Calculation results for crystals of space group Pmmm, Young's modulus, mean nearest-neighbour distance, formation energy and transverse speed of sound

Calculations with PET-OMat-S in UPET 0.3.1 gave the Young's modulus, mean nearest-neighbour distance, formation energy and transverse speed of sound of 12 crystals of space group Pmmm. These values are collected in the table.

```
crystal    Young's modulus (GPa)  mean nearest-neighbour distance (Å)  formation energy (eV/atom)  transverse speed of sound (km/s)
Ta3NbW4                   191.06                               2.7864                      -0.063                               2.1
Mn3Co2Ni7                 219.56                               2.5050                      -0.076                               3.2
FePd2Pt                   192.89                               2.6563                      -0.099                               2.4
MnNi2Pt                   196.01                               2.5784                      -0.138                               2.5
Rb3NaH4                    17.97                               2.7935                      -0.138                               1.7
FePdPt2                   195.33                               2.6675                      -0.171                               2.4
CaLiAlAs2                  32.99                               2.6754                      -0.285                               2.1
AlCuRh                    130.53                               2.4956                      -0.309                               2.7
TaCoIrRu                  362.23                               2.6942                      -0.381                               3.0
AlNiCuIr                  186.73                               2.5303                      -0.394                               2.5
La2Sn5Pb                   69.25                               3.3908                      -0.557                               1.9
CsSnIBrCl                  22.72                               3.1645                      -1.347                               1.5
```

For Mn3Co2Ni7, the transverse speed of sound is 3.2 km/s. No other crystal here reaches that. At the other end stands CsSnIBrCl, with 1.5 km/s. Crystals with a higher transverse speed of sound mostly have a smaller mean nearest-neighbour distance. Check TaCoIrRu and FePd2Pt for yourself. TaCoIrRu has the higher transverse speed of sound (3.0 km/s, against 2.4 km/s for FePd2Pt), yet its mean nearest-neighbour distance (2.6942 Å) is larger than that of FePd2Pt (2.6563 Å).